Computed lattice parameter c and Young's modulus of crystals of space group I4_1md

The following table holds the lattice parameter c and Young's modulus of 10 crystals of space group I4_1md. Each value was obtained from an r2SCAN calculation in GPAW.

```json
[
  {"crystal": "Ga2TeSe2", "c (Å)": 10.821, "Young's modulus (GPa)": 45.5},
  {"crystal": "Ga2TeS2", "c (Å)": 10.253, "Young's modulus (GPa)": 54.0},
  {"crystal": "LaAlGe", "c (Å)": 14.779, "Young's modulus (GPa)": 123.6},
  {"crystal": "NbAs", "c (Å)": 11.765, "Young's modulus (GPa)": 240.6},
  {"crystal": "TaAs", "c (Å)": 11.739, "Young's modulus (GPa)": 254.4},
  {"crystal": "NbS", "c (Å)": 11.308, "Young's modulus (GPa)": 259.6},
  {"crystal": "TaS", "c (Å)": 11.204, "Young's modulus (GPa)": 262.1},
  {"crystal": "NbP", "c (Å)": 11.461, "Young's modulus (GPa)": 285.5},
  {"crystal": "TaP", "c (Å)": 11.417, "Young's modulus (GPa)": 313.0},
  {"crystal": "WP", "c (Å)": 11.186, "Young's modulus (GPa)": 333.1}
]
```

At 333.1 GPa, the Young's modulus of WP is the highest in the table. At the other end stands Ga2TeSe2, with 45.5 GPa. In these data, the lattice parameter c and the Young's modulus appear unrelated. The 3 crystals that contain phosphorus have a mean Young's modulus of 310.5 GPa. The others average 177.1 GPa.